### Table of density and mean nearest-neighbour distance for crystals that contain platinum

GPAW 26.7.0 was used to calculate density and mean nearest-neighbour distance at the LDA level for 12 crystals that contain platinum, and the table reports the values obtained. The column for mean atomic mass is derived from the composition alone.

\begin{tabular}{lrrrr}
\hline
crystal & structure & density (g/cm³) & mean atomic mass (u) & mean nearest-neighbour distance (Å) \\
\hline
CoPtO2 & R-3m & 12.08 & 71.5 & 1.90 \\
AgPt & P-3m1 & 16.51 & 151.5 & 2.74 \\
Ca2Pt3O8 & R-3m & 8.03 & 61.0 & 2.04 \\
NiCu9Pt2 & P4/mmm & 12.20 & 85.1 & 2.50 \\
TiPtSi & Pnma & 10.52 & 90.3 & 2.45 \\
PtRu3 & Cu3Au type & 15.42 & 124.6 & 2.67 \\
CeInPt & P-62m & 11.69 & 150.0 & 2.85 \\
Pt3Pb & Cu3Au type & 20.04 & 198.1 & 2.85 \\
AlPt & P4/mmm & 13.11 & 111.0 & 2.63 \\
PtSnO4 & P2/m & 9.48 & 63.0 & 1.98 \\
PtIr & R-3m & 22.63 & 193.7 & 2.71 \\
Li2InPt & F-43m & 8.92 & 80.9 & 2.70 \\
\hline
\end{tabular}

Crystals with a higher mean atomic mass mostly have a larger mean nearest-neighbour distance as well. The tendency does not hold for CoPtO2 compared with Ca2Pt3O8. Although the mean atomic mass of CoPtO2 is higher (71.5 u against 61.0 u), its mean nearest-neighbour distance, 1.90 Å, is smaller than the 2.04 Å of Ca2Pt3O8. Calculated densities with LDA are usually slightly too high, because the volumes are slightly smaller than measured.